We calculated effective hole mass and band gap for 6 crystals that contain sulfur. The runs used r2SCAN+D4 in the unnamed code. Results are in the table. Before these calculations, the structures were relaxed with PBE+D3(BJ). The mean atomic mass is not a calculated result. It follows from the formula.

| crystal | structure | hole mass (mₑ) | band gap (eV) | mean atomic mass (u) |
|---|---|---|---|---|
| AsPS3 | P2_1/c | 1.1 | 1.87 | 40.4 |
| Al6Se5S | Cm | 0.5 | 1.49 | 49.1 |
| Ga6Se5S | Cm | 0.3 | 1.41 | 70.4 |
| GaTlSeS | P-6m2 | 0.3 | 0.44 | 96.3 |
| Bi4Te3S3 | C2/m | 0.1 | 0.41 | 131.5 |
| Sb4Te2SeS3 | Pm | 0.2 | 0.35 | 91.7 |

AsPS3 has the largest effective hole mass in the table, at 1.1 mₑ. Bi4Te3S3 has the smallest, at 0.1 mₑ. Crystals with a larger effective hole mass mostly have a larger band gap as well. The trend fails for Sb4Te2SeS3 and Bi4Te3S3. Of the two, Sb4Te2SeS3 has the larger effective hole mass, at 0.2 mₑ against 0.1 mₑ. Yet its band gap of 0.35 eV is smaller than the 0.41 eV of Bi4Te3S3.